# Worked example: Fermi velocities of crystals of space group P4mm

Here we look at 11 crystals of space group P4mm. Their Fermi velocities were calculated with LDA, using Quantum ESPRESSO 7.5, and are collected in the table. Before these calculations, the structures were relaxed with a different method, rev-vdW-DF2. The mean atomic mass is not a result of the calculations. It follows directly from the chemical formula.

```
crystal,mean atomic mass (u),mean Fermi velocity (×10⁵ m/s)
HgSnS2,96,8.58
ZnPbS2,84,4.76
ZnSnS2,62,4.33
CdSnSe2,97,4.19
CdSnS2,74,3.88
TlAuO2,108,3.64
Fe2AsCl,56,2.98
Fe2SeS,56,2.76
YAuO2,79,2.36
GaAuO2,75,2.25
InAuO2,86,2.23
```

The highest Fermi velocity in the table is that of HgSnS2, at 8.58 ×10⁵ m/s. At the other end stands InAuO2, with 2.23 ×10⁵ m/s. In this table, the mean atomic mass and the Fermi velocity show no clear relation.